Each row of the table is one of 9 elemental crystals, and the columns give the basal-plane product of resistivity and mean free path, volume per atom and basal-plane Drude plasma energy. These values were obtained by calculation with PW91 in VASP 6.6.1.

```
crystal  structure  basal-plane product of resistivity and mean free path (×10⁻¹⁶ Ω m²)  volume per atom (Å³)  basal-plane Drude plasma energy (eV)
Sn        I4_1/amd                                                                7.942                  28.4                                  9.20
Sc             hcp                                                               13.906                  24.4                                  3.13
Zr             hcp                                                               15.922                  23.3                                  3.81
Mg             hcp                                                                9.868                  22.9                                  7.51
Hf             hcp                                                               15.222                  22.4                                  4.09
Li             hcp                                                                9.896                  20.3                                  6.39
Ti             hcp                                                               12.656                  17.2                                  3.81
Si        I4_1/amd                                                                6.394                  15.5                                 10.34
Be             hcp                                                               17.242                   7.9                                  6.07
```

The volume per atom and the basal-plane Drude plasma energy do not follow each other in any clear way across these crystals. Compare Zr and Mg. Their volume per atom is almost identical (23.3 Å³ and 22.9 Å³), while their basal-plane Drude plasma energy differs clearly (3.81 eV and 7.51 eV).

As a rule, volumes from PW91 come out slightly larger than measured values, so the densities come out slightly too low.